Mean nearest-neighbour distance, density and maximum zone-centre phonon frequency without LO shift across crystals that contain lanthanum

Below are 11 crystals that contain lanthanum. For each, mean nearest-neighbour distance, density and maximum zone-centre phonon frequency without LO shift were computed with SevenNet-0 in SevenNet.

\begin{tabular}{lrrr}
\hline
crystal & mean nearest-neighbour distance (Å) & density (g/cm³) & max. phonon at Γ, no LO shift (cm⁻¹) \\
\hline
CsLaCl4 (R-3m) & 2.9751 & 3.308 & 214 \\
Cs2LiLaBr6 (Fm-3m) & 3.0585 & 3.943 & 165 \\
LaAl3Cu (I4mm) & 2.6045 & 4.754 & 294 \\
LiLaSnP2 (Pmmm) & 2.6852 & 4.974 & 348 \\
Sr2LaTaO6 (Pmm2) & 2.1088 & 5.489 & 775 \\
SrLaAlO4 (I4mm) & 2.1005 & 5.822 & 629 \\
La4InCuO8 (C2/m) & 2.1939 & 6.684 & 548 \\
La2PdSiO6 (P4/mmm) & 2.0280 & 6.860 & 919 \\
LaGaCd (P-6m2) & 2.9779 & 6.962 & 133 \\
La4InSnPb4 (P4/m) & 3.1921 & 8.360 & 110 \\
LaHfNO2 (Pmma) & 2.1551 & 8.482 & 822 \\
\hline
\end{tabular}

The maximum zone-centre phonon frequency without LO shift of La2PdSiO6 is the highest here, at 919 cm⁻¹. That of La4InSnPb4 is the lowest, at 110 cm⁻¹. Where the maximum zone-centre phonon frequency without LO shift is higher, the mean nearest-neighbour distance is mostly smaller.

One exception is LaHfNO2. Its maximum zone-centre phonon frequency without LO shift is higher than that of SrLaAlO4, 822 cm⁻¹ against 629 cm⁻¹. Yet its mean nearest-neighbour distance is larger, 2.1551 Å against 2.1005 Å. The crystals that contain oxygen, 5 of them, have a mean maximum zone-centre phonon frequency without LO shift of 739 cm⁻¹. For those that do not, it is 211 cm⁻¹.